Band gap, surface energy and electron affinity of films with (110) faces that contain phosphorus from calculation

The table lists 10 films with (110) faces that contain phosphorus with their band gap, surface energy and electron affinity, calculated with PBE in Quantum ESPRESSO 7.5.

```
crystal         crystal structure    film  band gap (eV)  surface energy (J/m²)  electron affinity (eV)
Li3PSe2S2(110)               Fmm2  14.4 Å           2.15                  0.303                    3.81
MgSnP2(110)                 I-42d   4.2 Å           1.54                  0.563                    4.13
AgPS3(110)                   C2/m  17.0 Å           1.42                  0.048                    4.32
LiZnP(110)           half-Heusler  14.2 Å           1.14                  0.587                    2.99
In2AsP(110)                 I-42d   8.6 Å           0.98                  0.501                    4.09
Al2Ga2PN3(110)               Fmm2   9.5 Å           0.92                  1.759                    3.53
Ga2SbP(110)                Pmn2_1  10.7 Å           0.89                  0.369                    3.94
MgGeP2(110)                 I-42d   6.2 Å           0.61                  0.712                    4.68
AlP(110)              zinc blende   5.8 Å           0.42                  0.959                    5.16
BP(110)               zinc blende  16.1 Å           0.40                  1.961                    5.10
```

A larger band gap tends to go with a lower surface energy in this table. For LiZnP(110) and Ga2SbP(110), the band gap is 1.14 eV and 0.89 eV, and the surface energy is 0.587 J/m² and 0.369 J/m². Here the crystal with the larger band gap has the higher surface energy, against the tendency.